## Worked example: defect formation energy and outward shift of the neighbours of aluminium vacancies in crystals that contain phosphorus

Below you will find 14 aluminium vacancies in crystals that contain phosphorus, together with their defect formation energy and outward shift of the neighbours. These numbers were calculated using VASP 6.6.1 and PBEsol.

```
crystal    crystal structure                                                                                       defect  defect formation energy (eV)  mean outward shift of neighbours (Å)
Al6PN5                  P3m1                                                   Al vacancy (site 1 of 6), cell of 35 atoms                          5.91                                  0.39
Al4GaP5                   Cm                                                   Al vacancy (site 3 of 4), cell of 29 atoms                          5.13                                 -0.12
Al5GaP6                 P3m1                                                   Al vacancy (site 5 of 5), cell of 35 atoms                          5.02                                 -0.18
AlGaInP3                P3m1                                                   Al vacancy (site 2 of 2), cell of 35 atoms                          4.92                                 -0.08
Al2AsP                   R3m  Al vacancy (next to 1 As and 3 P), −1% biaxial strain in the (0001) plane, cell of 27 atoms                          4.85                                 -0.18
GaAlP2                    Cm                                                   Al vacancy (site 3 of 3), cell of 35 atoms                          4.83                                 -0.14
Al6AsP5                   Pm                                                   Al vacancy (site 2 of 6), cell of 23 atoms                          4.81                                 -0.01
Al3As2P                   Cc                                                   Al vacancy (site 2 of 3), cell of 35 atoms                          4.33                                 -0.17
Al6GaAs6P                 Cm                                                   Al vacancy (site 6 of 6), cell of 27 atoms                          4.13                                 -0.19
AlGa3As3P                 Pm                                                                 Al vacancy, cell of 31 atoms                          3.92                                 -0.23
Al4PN3                  P3m1                                                   Al vacancy (site 4 of 4), cell of 31 atoms                          3.70                                  0.19
AlPt5P                P4/mmm                                                                 Al vacancy, cell of 27 atoms                          3.69                                 -0.01
AlP                     Pa-3                                                                 Al vacancy, cell of 31 atoms                          3.55                                  0.04
Al4Sb3P                P-42m                          Al vacancy, −1% biaxial strain in the (001) plane, cell of 31 atoms                          2.50                                 -0.30
```

Knowing the outward shift of the neighbours of a crystal in this table tells us little about its defect formation energy. The defect formation energy ranges from 2.50 eV for the Al vacancy in Al4Sb3P up to 5.91 eV for the Al vacancy in Al6PN5. The defects are neutral, and their energies are for atoms exchanged with the pure elements.